**Formation energy, effective electron mass, volume per atom and minimum direct gap for a set of crystals of three elements**

This table gives calculated values of the formation energy, effective electron mass, volume per atom and minimum direct gap for 14 crystals of three elements. The calculations used PBEsol as implemented in VASP.

| crystal | structure | formation energy (eV/atom) | electron mass (mₑ) | volume per atom (Å³) | minimum direct gap (eV) |
|---|---|---|---|---|---|
| LaLuSe3 | C2/m | −1.785 | 0.362 | 27.153 | 0.98 |
| ZrCoBi | half-Heusler | −0.502 | 1.612 | 19.290 | 1.73 |
| YGa2N3 | C2/c | −0.676 | 0.176 | 11.259 | 1.70 |
| ScGaO3 | Pnma | −2.764 | 0.541 | 10.021 | 4.35 |
| Mg3Al2N4 | C2/c | −1.063 | 0.271 | 10.801 | 2.78 |
| GaInN2 | P-3m1 | −0.056 | 0.081 | 13.053 | 0.75 |
| Cu3AgCl4 | P-43m | −0.403 | 0.188 | 20.098 | 0.42 |
| ZrTi3O8 | Pmmm | −3.188 | 0.919 | 10.974 | 1.86 |
| Cu2AgBr3 | Cmcm | −0.287 | 0.280 | 24.947 | 0.84 |
| Cd4SiS6 | Cc | −0.646 | 0.184 | 22.671 | 1.43 |
| Al4AsP3 | P-43m | −0.535 | 0.293 | 21.049 | 1.15 |
| Cd7HgSe8 | Cm | −0.510 | 0.035 | 28.353 | 0.31 |
| Na2Zr3Cl8 | R3m | −1.700 | 2.752 | 23.089 | 0.50 |
| CaSnO3 | R-3 | −2.376 | 0.370 | 13.376 | 3.34 |

The minimum direct gap ranges from 0.31 eV for Cd7HgSe8 to 4.35 eV for ScGaO3. The volume per atom and the minimum direct gap broadly move in opposite directions: where the volume per atom is larger, the minimum direct gap is mostly smaller.

The trend does not hold everywhere. Compared with Cu3AgCl4, LaLuSe3 has a larger volume per atom (27.153 Å³ against 20.098 Å³), but its minimum direct gap is larger (0.98 eV against 0.42 eV). The same holds for Cd4SiS6 and GaInN2: although Cd4SiS6 has a larger volume per atom, 22.671 Å³ compared with 13.053 Å³, its minimum direct gap (1.43 eV) is larger than that of GaInN2 (0.75 eV). Grouping the table shows a mean minimum direct gap of 3.18 eV among the 3 crystals that contain oxygen and of 1.14 eV among the remainder.